**Computed formation energy and net spin moment per atom, crystals that contain oxygen**

SIESTA was used with AM05 to calculate the formation energy and net spin moment per atom of the 12 crystals that contain oxygen tabulated below. Mean atomic masses are included for reference and are derived from the formulae, not from the calculations.

```
crystal     structure  mean atomic mass (u)  formation energy (eV/atom)  net moment per atom (μB)
LiFe2CuO6         R32                 27.82                      -1.107                      0.54
SrFeNO2        P4/mmm                 37.89                      -1.405                      0.41
Na2NiO2        I4/mmm                 27.33                      -1.037                      0.40
Li3Ni2SbO6       C2/m                 29.66                      -1.420                      0.33
Sr2ZrMnO6      P4/mmm                 41.74                      -2.834                      0.30
VSnO4          I4_1md                 38.94                      -1.994                      0.17
KRuO4          I4_1/a                 34.03                      -1.142                      0.16
Fe2RuBiO6          R3                 51.77                      -1.066                      0.10
Sr2TaRuO6      P4/mmm                 55.33                      -2.574                      0.10
Ba2TaRuO6      P4/mmm                 65.27                      -2.574                      0.10
VSn3O8           Immm                 44.59                      -1.802                      0.08
Ba2TaRuO6       Fm-3m                 65.27                      -2.577                      0.06
```

- On the whole, mean atomic mass and net spin moment per atom move in opposite directions: where the mean atomic mass is higher, the net spin moment per atom tends to be smaller.
- The trend does not hold for SrFeNO2 and Li3Ni2SbO6. Although SrFeNO2 has the higher mean atomic mass of the two (37.89 u versus 29.66 u), its net spin moment per atom of 0.41 μB is larger than that of Li3Ni2SbO6 (0.33 μB).
- The same holds for Sr2ZrMnO6 compared with KRuO4: although the mean atomic mass of Sr2ZrMnO6 (41.74 u) is higher than that of KRuO4 (34.03 u), the net spin moment per atom of Sr2ZrMnO6 is larger, at 0.30 μB against 0.16 μB.
- At 0.54 μB, the net spin moment per atom of LiFe2CuO6 is the largest in the table, whereas that of Ba2TaRuO6 (Fm-3m), at 0.06 μB, is the smallest.